**Sheets that contain sulfur: ionisation energy, band gap and electron affinity**

Below, 16 sheets that contain sulfur are listed together with their ionisation energy, band gap and electron affinity. All values were computed in VASP with rev-vdW-DF2. The crystal structures used here had previously been relaxed with PBE+D3(BJ).

| crystal | form | ionisation energy (eV) | band gap (eV) | electron affinity (eV) |
|---|---|---|---|---|
| WTeS | single layer | 5.00 | 1.33 | 3.669 |
| SnS2 | 3 layers | 6.84 | 1.42 | 5.427 |
| W2SeS3 | single layer | 5.72 | 1.82 | 3.906 |
| Bi2S3 | single layer | 6.59 | 1.11 | 5.473 |
| ReSeS | 2 layers | 5.43 | 1.26 | 4.170 |
| Hf3TiS8 | 2 layers | 6.33 | 0.53 | 5.799 |
| WMoSe2S2 | single layer | 5.67 | 1.73 | 3.945 |
| ZrS2 | single layer | 6.55 | 1.07 | 5.473 |
| MoSeS | single layer | 5.77 | 1.68 | 4.099 |
| ZrHf3Se7S | 2 layers | 5.69 | 0.38 | 5.314 |
| ZrSnS4 | single layer | 6.68 | 0.24 | 6.447 |
| MoS2 | turned 180°, S over Mo | 5.63 | 1.19 | 4.447 |
| GaS | single layer | 6.48 | 2.50 | 3.985 |
| WS2 | 3 layers | 5.36 | 1.11 | 4.247 |
| Mo2SeS3 | single layer | 5.93 | 1.70 | 4.223 |
| Sb2S3 | 2 layers | 5.84 | 0.54 | 5.297 |

Among these crystals, ZrSnS4 has the largest electron affinity (6.447 eV) and WTeS the smallest electron affinity (3.669 eV). A larger band gap is, for most entries, accompanied by a smaller electron affinity. The trend does not hold for SnS2 and WS2. Although the band gap of SnS2, 1.42 eV, is larger than that of WS2, 1.11 eV, the electron affinity of SnS2 (5.427 eV) is larger than that of WS2 (4.247 eV). Likewise, GaS combines a larger band gap than WTeS (2.50 eV versus 1.33 eV) with a larger electron affinity (3.985 eV versus 3.669 eV). For the crystals that contain zirconium, 3 in number, the electron affinity averages 5.745 eV. The others average 4.514 eV.